# Computed minimum optical phonon frequency, volume per atom and maximum zone-centre phonon frequency without LO shift of selected crystals of space group I4/m

The table below gives the minimum optical phonon frequency, volume per atom and maximum zone-centre phonon frequency without LO shift of 17 crystals of space group I4/m, which I calculated with MACE-MPA-0 in MACE 0.3.16.

```
crystal    min. optical phonon at Γ (cm⁻¹)  volume per atom (Å³)  max. phonon at Γ, no LO shift (cm⁻¹)
Mg2HfSnO6                           -276.3                 12.32                                883.27
Ca2NiWO6                            -141.2                 12.10                                832.10
Lu2ScAlO6                           -236.6                 11.09                                797.94
Ca2LaTaO6                           -191.7                 14.85                                795.43
Ca2HfSnO6                           -161.1                 13.10                                783.77
HfTiPb2O6                            -74.7                 13.36                                763.39
TaInPb2O6                            -79.4                 14.16                                750.50
Sr2HfSnO6                            -75.2                 13.77                                743.63
Sr2ZrRuO6                            -44.5                 13.48                                720.30
ZrRuPb2O6                            -53.2                 13.66                                712.97
Sr2HfNbO6                            -61.0                 13.77                                695.04
La2SiPbO6                           -160.1                 13.74                                686.65
La2GePbO6                           -186.7                 14.62                                646.40
La2GaRuO6                           -122.3                 12.40                                622.38
Ba4CdO5                             -128.3                 20.19                                317.04
Pt4Ir                                 86.5                 15.34                                160.53
Ag4TeSe5                              49.9                 22.45                                141.49
```

Ag4TeSe5 has the largest volume per atom in the table, at 22.45 Å³, and Lu2ScAlO6 the smallest, at 11.09 Å³. I see a general tendency for the maximum zone-centre phonon frequency without LO shift to decrease as the volume per atom increases. Ca2LaTaO6 and La2GaRuO6 go against this: Ca2LaTaO6 has the larger volume per atom of the two (14.85 Å³ against 12.40 Å³), yet its maximum zone-centre phonon frequency without LO shift is higher (795.43 cm⁻¹ against 622.38 cm⁻¹). I report imaginary phonon frequencies with a minus sign in the table. A structure with such a mode is not stable in this form.